This report covers 13 crystals that contain hafnium. Their bulk modulus, volume per atom and formation energy were obtained from PBEsol calculations carried out in VASP and are given in the following table.

```
crystal	bulk modulus (GPa)	volume per atom (Å³)	formation energy (eV/atom)
HfO2 (P4_2/mnm)	229	12.3	-3.6321
BaCaHf2O6 (Fm-3m)	177	13.9	-3.4128
HfSn2O6 (I4/mmm)	228	10.9	-2.2204
Hf2NbCN2 (P3m1)	288	11.3	-1.5129
HfTiN (Cmmm)	212	13.5	-1.4390
HfAlPd2 (P6_3/mmc)	170	16.5	-0.8447
NaHfCuN2 (P-4m2)	75	15.2	-0.6861
HfTiH4 (P4/mmm)	152	7.7	-0.5914
Hf3Pt (Pm-3n)	159	18.9	-0.5617
Hf2ZnPd (Heusler)	145	17.6	-0.3533
Hf2Hg (I4/mmm)	126	20.9	-0.1998
ZrHf (R-3m)	103	21.9	0.0550
HfCd2 (cubic Laves)	106	20.2	0.0818
```

A higher bulk modulus is, for the most part, accompanied by a lower formation energy. The comparison of Hf2ZnPd with NaHfCuN2 runs against this tendency. Although the bulk modulus of Hf2ZnPd is higher, at 145 GPa compared with 75 GPa, its formation energy of -0.3533 eV/atom is higher than the -0.6861 eV/atom of NaHfCuN2. The 3 crystals that contain oxygen have a mean bulk modulus of 211 GPa, compared with 154 GPa for the others.

It should be stated that calculations of this kind do not establish whether all of these crystals can be made, and some of them exist only on paper.